Calculations with rev-vdW-DF2 in VASP 6.6.1 provide the mean nearest-neighbour distance and lattice parameter c of the 12 crystals with the rutile structure compiled below.

```
crystal  mean nearest-neighbour distance (Å)  c (Å)
TeBr2                                  2.809   3.87
SiS2                                   2.244   3.34
TiH2                                   1.810   3.07
FeBr2                                  2.576   3.77
SiSe2                                  2.434   3.62
CrBr2                                  2.576   3.80
SI2                                    2.715   3.77
WO2                                    1.975   2.69
SiO2                                   1.774   2.69
GeO2                                   1.910   2.93
MoO2                                   2.002   3.19
MgSi2                                  2.310   5.37
```

The smallest mean nearest-neighbour distance in the table is that of SiO2 (1.774 Å), and the largest mean nearest-neighbour distance is that of TeBr2 (2.809 Å). In most cases, the mean nearest-neighbour distance is larger where the lattice parameter c is larger. Comparing MgSi2 with SI2 gives a counterexample. The lattice parameter c of MgSi2 (5.37 Å) exceeds that of SI2 (3.77 Å), while the mean nearest-neighbour distance of MgSi2 (2.310 Å) is smaller than that of SI2 (2.715 Å). A similar departure occurs for TiH2 and WO2. Although TiH2 has the larger lattice parameter c (3.07 Å, compared with 2.69 Å for WO2), the mean nearest-neighbour distance of TiH2 is smaller, at 1.810 Å against 1.975 Å. Along SiO2 1.774 Å, SiS2 2.244 Å, SiSe2 2.434 Å, where one element descends its group in the periodic table, every step raises the mean nearest-neighbour distance.